**Overview of the maximum atomic spin moment and density of states near the Fermi level of films with (101) faces**

The table below lists the maximum atomic spin moment and density of states near the Fermi level of 6 films with (101) faces, which I calculated with PBE in CP2K. All calculations used structures that had previously been relaxed with PBEsol.

| crystal | crystal structure | film | max. spin moment of an atom (μB) | DOS within 0.2 eV of the Fermi level (states/eV per atom) |
|---|---|---|---|---|
| SrCo2P2(101) | I4/mmm | 7.1 Å | 0.0 | 0.536 |
| LaCo2P2(101) | I4/mmm | 7.1 Å | 0.0 | 0.592 |
| Al2Fe3Ni5(101) | – | 10 Å, Al at the surface | 2.7 | 0.640 |
| MnSn2(101) | I4/mcm | 4.1 Å | 3.4 | 0.701 |
| Fe2B(101) | I4/mcm | 4.8 Å | 2.6 | 0.783 |
| BaMn2P2(101) | I4/mmm | 3.6 Å | 3.2 | 0.813 |

There is a general tendency for the maximum atomic spin moment to be larger when the density of states near the Fermi level is higher. The tendency does not hold for Fe2B(101) and Al2Fe3Ni5(101). The density of states near the Fermi level of Fe2B(101) is higher (0.783 states/eV per atom, against 0.640 states/eV per atom for Al2Fe3Ni5(101)). Its maximum atomic spin moment is smaller (2.6 μB, against 2.7 μB). I obtain the highest density of states near the Fermi level for BaMn2P2(101), with 0.813 states/eV per atom, and the lowest for SrCo2P2(101), with 0.536 states/eV per atom.